**Calculated density, formation energy and volume per atom in crystals that contain tantalum**

Calculations with optB88-vdW in CP2K 2026.2 gave density, formation energy and volume per atom for 12 crystals that contain tantalum. The table collects the results.

| crystal | structure | density (g/cm³) | formation energy (eV/atom) | volume per atom (Å³) |
|---|---|---|---|---|
| TaW2MoS8 | P3m1 | 6.635 | -1.11 | 18.79 |
| Zr2TaNbN4 | Pmm2 | 9.273 | -1.67 | 11.47 |
| TaSiGe | Fdd2 | 9.763 | -0.13 | 15.97 |
| TaNbC2 | Pmm2 | 10.575 | -0.30 | 11.69 |
| TiTaVWC2 | Pm | 10.780 | -0.56 | 12.52 |
| Ta2NbMoC4 | R3m | 11.294 | -0.53 | 11.00 |
| TaVMo | P3m1 | 11.465 | -0.07 | 15.83 |
| Hf2TaNbN4 | Pmm2 | 12.760 | -1.71 | 11.17 |
| Ta3Nb2 | I4/mmm | 13.297 | 0.00 | 18.20 |
| HfTaCN | R3m | 14.033 | -1.40 | 11.40 |
| HfTaN2 | P-3m1 | 14.125 | -1.45 | 11.39 |
| Ta5Nb | R-3m | 14.693 | 0.14 | 18.79 |

The formation energy ranges from -1.71 eV/atom for Hf2TaNbN4 to 0.14 eV/atom for Ta5Nb. A higher formation energy mostly goes with a larger volume per atom. This is a tendency, not a strict rule. The tendency fails for Ta2NbMoC4 and Zr2TaNbN4. The formation energy is -0.53 eV/atom for Ta2NbMoC4 and -1.67 eV/atom for Zr2TaNbN4. The volume per atom is 11.00 Å³ for Ta2NbMoC4 and 11.47 Å³ for Zr2TaNbN4, so that of Ta2NbMoC4 is smaller. Averaged over the 4 crystals that contain nitrogen, the formation energy is -1.56 eV/atom. Averaged over the others, it is -0.32 eV/atom.